The table lists the work function and density of states near the Fermi level of 6 films with (001) faces that contain silicon, calculated with vdW-DF-cx in VASP. Structures relaxed previously with PBEsol were used for these calculations.

| crystal | crystal structure | film | work function (eV) | DOS within 0.2 eV of the Fermi level (states/eV per atom) |
|---|---|---|---|---|
| TiSi2(001) | Fddd | 12.7 Å | 3.788 | 0.6 |
| TiNi2Si3(001) | – | 8 Å, Ti at the surface | 4.420 | 0.7 |
| NiSi(001) | Pnma | 5.5 Å | 4.440 | 0.6 |
| MoSi2(001) | I4/mmm | 15.6 Å | 4.590 | 0.2 |
| CoNi2Si3(001) | – | 8 Å, Co at the surface | 4.678 | 0.4 |
| Ni2PtSi3(001) | – | 8 Å, Pt at the surface | 4.853 | 0.4 |

The work function is largest for Ni2PtSi3(001), with 4.853 eV, and smallest for TiSi2(001), with 3.788 eV. Crystals with a larger work function tend to have a lower density of states near the Fermi level, though not without exceptions. An exception is seen for Ni2PtSi3(001) and MoSi2(001): Ni2PtSi3(001) has the larger work function of the two (4.853 eV against 4.590 eV), yet its density of states near the Fermi level is higher (0.4 states/eV per atom against 0.2 states/eV per atom).